Below are the ionisation energy, band gap and electron affinity of 10 films that contain oxygen, as calculated using HSE06 in the unnamed plane-wave code. Structural relaxation was carried out separately, with LDA, prior to these calculations.

```
crystal         crystal structure    film  ionisation energy (eV)  band gap (eV)  electron affinity (eV)
La2YScO6(010)                  Cm   3.7 Å                    5.34            4.2                   1.095
LaYO3(001)                   C2/m  17.2 Å                    5.85            4.7                   1.109
Sr2HfSnO6(100)               I4/m  11.3 Å                    7.05            4.4                   2.617
LuTaO4(010)                    Pc   5.0 Å                    8.55            5.7                   2.853
CaMoO4(001)                I4_1/a   5.5 Å                    8.41            5.2                   3.192
ScInO3(11-20)                 R-3  10.7 Å                    7.50            3.9                   3.595
TiO2(110)                  rutile  12.9 Å                    8.51            3.7                   4.790
Ga2O3(001)                   C2/m  22.3 Å                    7.87            3.0                   4.848
CdO(10-10)               wurtzite  15.5 Å                    6.26            1.2                   5.096
ZrTi3O8(100)                 Cmmm   9.7 Å                    8.38            3.1                   5.302
```

- ZrTi3O8(100) shows the largest electron affinity in the table, at 5.302 eV, whilst La2YScO6(010) shows the smallest, at 1.095 eV.
- Crystals whose band gap is larger mostly show a smaller electron affinity.
- This does not hold for every pair. LuTaO4(010) has the larger band gap (5.7 eV against 4.2 eV for La2YScO6(010)), yet its electron affinity is larger: 2.853 eV against 1.095 eV.
- CaMoO4(001) and Sr2HfSnO6(100) are a further exception: CaMoO4(001) has the larger band gap (5.2 eV against 4.4 eV), yet its electron affinity, at 3.192 eV, is larger than that of Sr2HfSnO6(100) at 2.617 eV.